# Calculated distance to the site's neighbours and density of states near the Fermi level for point defects in crystals that contain nitrogen

Each row is one of 9 point defects in crystals that contain nitrogen, and the columns give the distance to the site's neighbours and density of states near the Fermi level. The numbers are calculated, using r2SCAN as implemented in GPAW.

```
crystal     crystal structure                                           defect  mean distance to neighbours (Å)  DOS within 0.4 eV of the Fermi level (states/eV per atom)
TiN                 rock salt                        P-doped, cell of 32 atoms                           2.2954                                                        0.4
ZrN                 rock salt                                            25% C                           2.3061                                                        0.3
Na3N                   P6/mmm                                            25% O                           2.5008                                                        0.1
TaVN2                     P-6                                         16.7% Nb                           2.1581                                                        0.2
ZrHf4NbN6                P3m1                                           25% Pb                           3.1167                                                        0.3
Ti3Mo3C2N4               P3m1                                            25% O                           2.1835                                                        0.5
ZrHfTiN3                 P3m1                                          16.7% P                           2.6045                                                        0.3
VN                  NiAs type                                            25% S                           2.3514                                                        0.6
HfTi3N4                  Cmmm  16.7% Zr, +1% biaxial strain in the (001) plane                           2.1920                                                        0.4
```

If you scan the density of states near the Fermi level column, the top value belongs to VN with 25% S with 0.6 states/eV per atom and the bottom value to Na3N with 25% O with 0.1 states/eV per atom. The distance to the site's neighbours and the density of states near the Fermi level seem unrelated for these crystals, at least in any way the table makes clear. TaVN2 with 16.7% Nb (2.1581 Å) and Ti3Mo3C2N4 with 25% O (2.1835 Å) are close in distance to the site's neighbours. In density of states near the Fermi level they are clearly apart, at 0.2 states/eV per atom and 0.5 states/eV per atom.